## Crystals that contain chlorine and their effective hole mass, maximum zone-centre phonon frequency without LO shift, Poisson's ratio and transverse speed of sound

So what's in the table: 8 crystals that contain chlorine, with effective hole mass, maximum zone-centre phonon frequency without LO shift, Poisson's ratio and transverse speed of sound for each, worked out using PBEsol in the unnamed plane-wave code.

```
crystal,structure,hole mass (mₑ),"max. phonon at Γ, no LO shift (cm⁻¹)",Poisson's ratio,transverse speed of sound (km/s)
Cs4Br3Cl,Im-3m,1.0,87,0.25,1.47
Rb4Br3Cl,Im-3m,1.1,99,0.26,1.61
K4Br3Cl,Im-3m,1.0,125,0.28,1.81
K3I2Cl,P-3m1,1.1,151,0.28,1.56
KNa2Cl3,Immm,1.4,212,0.27,2.40
CsRbPb2Cl6,Pmn2_1,1.7,220,0.30,1.33
Rb3W2Cl9,P6_3/mmc,1.6,329,0.27,1.34
Ag5S4NCl2,Amm2,0.8,514,0.40,1.60
```

Roughly speaking, crystals with a higher Poisson's ratio tend to have a higher maximum zone-centre phonon frequency without LO shift too. It doesn't hold for K4Br3Cl compared with KNa2Cl3. Its Poisson's ratio is higher (0.28 against 0.27), yet its maximum zone-centre phonon frequency without LO shift, at 125 cm⁻¹, is lower than that of KNa2Cl3, at 212 cm⁻¹. Averaged over the 3 crystals that contain bromine, maximum zone-centre phonon frequency without LO shift comes to 104 cm⁻¹. For all the others it's 285 cm⁻¹.